# Volume per atom and density of elemental crystals

Using the unnamed code with r2SCAN+rVV10, we computed the volume per atom and density of 10 elemental crystals. The results are listed in the table.

```json
[
  {"crystal": "Mg (hcp)", "volume per atom (Å³)": 22.4, "density (g/cm³)": 1.80},
  {"crystal": "C (Fmmm)", "volume per atom (Å³)": 8.8, "density (g/cm³)": 2.26},
  {"crystal": "C (R-3m)", "volume per atom (Å³)": 8.7, "density (g/cm³)": 2.28},
  {"crystal": "Ga (Fmmm)", "volume per atom (Å³)": 17.8, "density (g/cm³)": 6.50},
  {"crystal": "Zr (hcp)", "volume per atom (Å³)": 23.2, "density (g/cm³)": 6.51},
  {"crystal": "Zr (P6/mmm)", "volume per atom (Å³)": 22.9, "density (g/cm³)": 6.61},
  {"crystal": "Mo (bcc)", "volume per atom (Å³)": 15.5, "density (g/cm³)": 10.26},
  {"crystal": "W (bcc)", "volume per atom (Å³)": 15.8, "density (g/cm³)": 19.32},
  {"crystal": "Pt (fcc)", "volume per atom (Å³)": 15.1, "density (g/cm³)": 21.43},
  {"crystal": "Ir (P-1)", "volume per atom (Å³)": 14.1, "density (g/cm³)": 22.67}
]
```

Sorting the crystals by volume per atom did not bring them into any recognisable order of density. Density equals the mean atomic mass divided by the volume per atom. When the mass was taken in u and the volume in Å³, a factor of 1.6605 converted the result to g/cm³. For Mo and W, the volume per atom was nearly equal, 15.5 Å³ against 15.8 Å³, yet the density differed clearly, 10.26 g/cm³ against 19.32 g/cm³.